### Results for crystals with the rock-salt structure: density and lattice parameter a

We calculated the density and lattice parameter a of 9 crystals with the rock-salt structure with revPBE+D3, using VASP, and collect the results here. Unlike the other columns, the mean atomic mass is taken from the formula rather than calculated.

```
crystal	density (g/cm³)	a (Å)	mean atomic mass (u)
PbTe	7.97	6.535	167.4
InHg	9.60	6.020	157.7
PbSe	7.95	6.206	143.1
InTe	6.55	6.265	121.2
HfC	12.88	4.614	95.3
EuS	6.27	5.798	92.0
CdO	7.67	4.809	64.2
NiO	6.65	4.209	37.3
AlN	4.13	4.040	20.5
```

The density spans from 4.13 g/cm³ for AlN to 12.88 g/cm³ for HfC. As a rule, the mean atomic mass is higher where the density is higher, with some exceptions. One exception is HfC, with a density of 12.88 g/cm³ and a mean atomic mass of 95.3 u, compared with PbTe, with a density of 7.97 g/cm³ and a mean atomic mass of 167.4 u. Its density is higher, but its mean atomic mass is lower. Density is mean atomic mass over volume per atom, so heavier atoms can still give a lower density if they are spread out enough. That is the case for PbTe, with 34.89 Å³ per atom against 12.28 Å³ for HfC. The crystals InTe and NiO have nearly the same density, 6.55 g/cm³ and 6.65 g/cm³, but clearly different values of mean atomic mass, 121.2 u and 37.3 u.